### Calculated formation energies for crystals of space group P2

Using VASP with PBEsol, the formation energies of 18 crystals of space group P2 were calculated, and they are listed in the following table. The mean atomic mass in the table is not a calculated result but follows directly from the formula.

| crystal | formation energy (eV/atom) | mean atomic mass (u) |
|---|---|---|
| TiSiO4 | -2.954 | 23 |
| ZrSiO4 | -3.054 | 31 |
| ZrHfTi2O8 | -3.353 | 41 |
| HfGe3O8 | -2.195 | 44 |
| HfSiO4 | -3.101 | 45 |
| HfGe2SnO8 | -2.173 | 48 |
| ZrHfNb2O8 | -3.045 | 49 |
| TiTaNbSi6 | -0.650 | 54 |
| TaNbAl4 | -0.168 | 64 |
| TaNbSi4 | -0.623 | 64 |
| HfTiTa2Si8 | -0.595 | 68 |
| Ag6BiSbO8 | -0.551 | 69 |
| Ge7SnSb4 | 0.164 | 93 |
| Ge5Sn3Sb4 | 0.127 | 101 |
| Cd2TeSe | -0.377 | 108 |
| InAg9Sn2 | -0.034 | 110 |
| ZnPb5SeS5 | -0.476 | 112 |
| GeSn7Sb4 | 0.027 | 116 |

Among these crystals, the formation energy is highest for Ge7SnSb4 (0.164 eV/atom) and lowest for ZrHfTi2O8 (-3.353 eV/atom). Crystals with a higher mean atomic mass mostly have a higher formation energy as well. ZnPb5SeS5 goes against this tendency: its mean atomic mass is higher than that of Ge7SnSb4 (112 u against 93 u), yet its formation energy is lower (-0.476 eV/atom against 0.164 eV/atom). Another exception is found for HfSiO4. With 45 u, its mean atomic mass is higher than the 23 u of TiSiO4, but its formation energy (-3.101 eV/atom) is lower than that of TiSiO4 (-2.954 eV/atom).